Computed distance to the site's neighbours and change in volume per atom, point defects in crystals that contain silver

The unnamed code was used with r2SCAN to calculate the distance to the site's neighbours and change in volume per atom of the 12 point defects in crystals that contain silver tabulated below.

```
crystal       crystal structure                      defect  mean distance to neighbours (Å)  change in volume (%)
Ag2F                  CdI2 type                       25% H                            2.433                 −0.89
Ag2O3                      Fdd2                    12.5% In                            2.154                  0.69
LaTa2AgO7                 I-4m2  Nb-doped, cell of 44 atoms                            2.010                 −0.01
In2Ag                    I4/mcm  Cu-doped, cell of 24 atoms                            2.853                 −1.60
LiAg2Sn                 Heusler  Hf-doped, cell of 32 atoms                            2.822                  0.38
CdAg2SnSe2S2               Fmm2  Br-doped, cell of 32 atoms                            2.905                  2.16
AlGaAg2S4                   I-4  Co-doped, cell of 40 atoms                            2.241                 −0.52
In3AgP2Te2                P-4m2   S-doped, cell of 32 atoms                            2.666                  1.03
InCdAgSe3                    Cm  Au-doped, cell of 36 atoms                            2.666                 −0.72
In5AgSe4S4                P-42m  Zn-doped, cell of 28 atoms                            2.416                 −2.19
Ag                          fcc  Ru-doped, cell of 27 atoms                            2.867                 −0.86
InAgAsCl                   P3m1                    11.1% Zn                            2.421                 −1.92
```

- Across these entries, distance to the site's neighbours does not follow change in volume per atom in any obvious way.
- Averaged over the 5 entries that contain indium, the change in volume per atom is −1.08 %, compared with 0.14 % for the rest.
- Br-doped CdAg2SnSe2S2 has the largest change in volume per atom of all entries, at 2.16 %. At the other end is Zn-doped In5AgSe4S4, with −2.19 %.